## Debye temperature, Young's modulus and minimum optical phonon frequency for a set of crystals of space group Pnma

Listed below are the Debye temperature, Young's modulus and minimum optical phonon frequency of 6 crystals of space group Pnma, as calculated with PET-OMat-S+D3(BJ) in UPET.

| crystal | elastic Debye temperature (K) | Young's modulus (GPa) | min. optical phonon at Γ (cm⁻¹) |
|---|---|---|---|
| Cs3LiGe4 | 126.93 | 16.9 | 13 |
| LaInSe3 | 199.82 | 52.5 | 38 |
| Na3LiGe4 | 208.21 | 27.7 | 30 |
| LaYSe3 | 225.55 | 61.8 | 23 |
| LaScSe3 | 263.44 | 77.8 | 41 |
| Li3NbO4 | 415.63 | 66.7 | 72 |

The highest minimum optical phonon frequency in the table belongs to Li3NbO4, at 72 cm⁻¹, and the lowest to Cs3LiGe4, at 13 cm⁻¹. Sorting by Young's modulus brings out a trend: the minimum optical phonon frequency is mostly higher where the Young's modulus is higher, even if not in every case. For LaYSe3 and LaInSe3 the tendency is reversed: Young's modulus 61.8 GPa against 52.5 GPa, minimum optical phonon frequency 23 cm⁻¹ against 38 cm⁻¹, so LaYSe3 has the higher Young's modulus but the lower minimum optical phonon frequency.